Effective hole mass, bulk modulus and formation energy calculated for crystals that contain sulfur

For 15 crystals that contain sulfur, the effective hole mass, bulk modulus and formation energy were obtained from PBEsol calculations carried out in GPAW, and the results are compiled below.

| crystal | structure | hole mass (mₑ) | bulk modulus (GPa) | formation energy (eV/atom) |
|---|---|---|---|---|
| ZnHgS2 | P6_3mc | 0.175 | 66 | −0.49 |
| Li4SeS | R-3m | 0.621 | 39 | −1.29 |
| Zn3HgSe2S2 | P3m1 | 0.237 | 66 | −0.58 |
| Li2Ga2TeS3 | C2 | 0.543 | 41 | −0.90 |
| Cd3TeSeS | Cm | 0.144 | 49 | −0.51 |
| Cs2AlGaS4 | C2 | 1.940 | 17 | −1.22 |
| Na2LiY3S6 | C2/m | 0.671 | 50 | −1.91 |
| NbAg3S4 | P-43m | 0.702 | 30 | −0.48 |
| CaS | rock salt | 0.476 | 62 | −2.21 |
| Zn4TeSeS2 | P3m1 | 0.256 | 66 | −0.63 |
| CsGaS2 | C2/c | 1.952 | 16 | −1.08 |
| Zn3HgSeS3 | P3m1 | 0.325 | 68 | −0.61 |
| LiGaS2 | Pmn2_1 | 1.035 | 43 | −0.94 |
| MgHgS2 | P-4m2 | 0.350 | 59 | −0.82 |
| AgBi2S3Br | P2_1/m | 0.526 | 57 | −0.43 |

In most cases, the effective hole mass is smaller where the bulk modulus is higher. One counterexample is found in CaS, whose bulk modulus is higher than that of Cd3TeSeS (62 GPa against 49 GPa) while its effective hole mass is larger (0.476 mₑ against 0.144 mₑ). For the 4 crystals that contain gallium, the bulk modulus averages 29 GPa, against 56 GPa for all other entries. With 68 GPa, the bulk modulus of Zn3HgSeS3 is the highest in the set. The lowest bulk modulus, 16 GPa, is calculated for CsGaS2.

It is not shown by such calculations that all of these crystals can be produced, and several are known only from theory.